All values of change in volume per atom and distance to the site's neighbours in this table come from CHGNet 0.3.0 calculations performed with the chgnet package on 10 point defects in crystals that contain scandium.

| crystal | crystal structure | defect | change in volume (%) | mean distance to neighbours (Å) |
|---|---|---|---|---|
| ScRh3B | Pm-3m | 25% Ti | -1.1 | 2.8592 |
| Sc2Si2O7 | C2/m | 25% Mg | -0.5 | 2.1534 |
| YScN2 | P4/mmm | O-doped, cell of 32 atoms | 0.1 | 2.4285 |
| ScMnSi | P-62m | 16.7% As | 0.7 | 2.7007 |
| LuScSi2O7 | C2 | Al-doped, cell of 44 atoms | 0.8 | 1.7621 |
| Sc5Al2N7 | I-4m2 | 7.14% C | 1.1 | 2.0883 |
| Sc4AlInN6 | C2/m | Cd-doped, cell of 24 atoms | 1.5 | 2.3399 |
| ScZn3AlO6 | R3m | In-doped, cell of 44 atoms | 1.5 | 2.0971 |
| ScAlO3 | R3c | Cd-doped, cell of 40 atoms | 5.3 | 2.2490 |
| YSc2In2N5 | Immm | 10% Si | 7.4 | 2.5774 |

For these entries, knowing the change in volume per atom does not allow the distance to the site's neighbours to be judged in any clear way. The 4 crystals that contain oxygen have a mean distance to the site's neighbours of 2.0654 Å, compared with 2.4990 Å for the rest.